### Computed surface energy, mean nearest-neighbour distance and work function of films that contain tantalum

We compute the surface energy, mean nearest-neighbour distance and work function of 12 films that contain tantalum with PBE, using GPAW, and collect the results in the table.

```
crystal          crystal structure    film  surface energy (J/m²)  mean nearest-neighbour distance (Å)  work function (eV)
Hf2TaNbC4(110)              P4/mmm   6.8 Å                   1.51                                2.220               3.310
Ta2C(10-10)              CdI2 type   8.1 Å                   3.61                                2.152               3.725
TaVN(100)                   P4/nmm   4.6 Å                   2.89                                2.026               3.914
TaNbC2(100)                   C2/m   6.3 Å                   3.17                                2.134               4.006
Ta2VC3(10-10)                P-3m1  10.8 Å                   3.25                                2.071               4.176
TaAl12(001)                   Im-3   3.8 Å                   1.16                                2.720               4.240
Ta3Si4Ge2(001)                C222   6.7 Å                   2.35                                2.615               4.243
Ta2Ni(101)                  I4/mcm   9.6 Å                   2.74                                2.544               4.266
TiTaSi2Ge2(100)                 C2   8.6 Å                   1.60                                2.606               4.319
TaNbP2(010)                   Imm2  10.0 Å                   2.69                                2.481               4.684
TaIrSi(010)                   Pnma   5.7 Å                   2.79                                2.453               4.694
TaAsP(100)                    C2/m   8.0 Å                   1.33                                2.522               4.908
```

A higher surface energy tends to go with a smaller mean nearest-neighbour distance in this set. Ta2Ni(101) and Hf2TaNbC4(110) run against this tendency: Ta2Ni(101) has the higher surface energy of the two (2.74 J/m² against 1.51 J/m²), yet its mean nearest-neighbour distance, 2.544 Å, is larger than that of Hf2TaNbC4(110), 2.220 Å. Of all entries, Ta2C(10-10) has the highest surface energy, at 3.61 J/m², and TaAl12(001) has the lowest, at 1.16 J/m².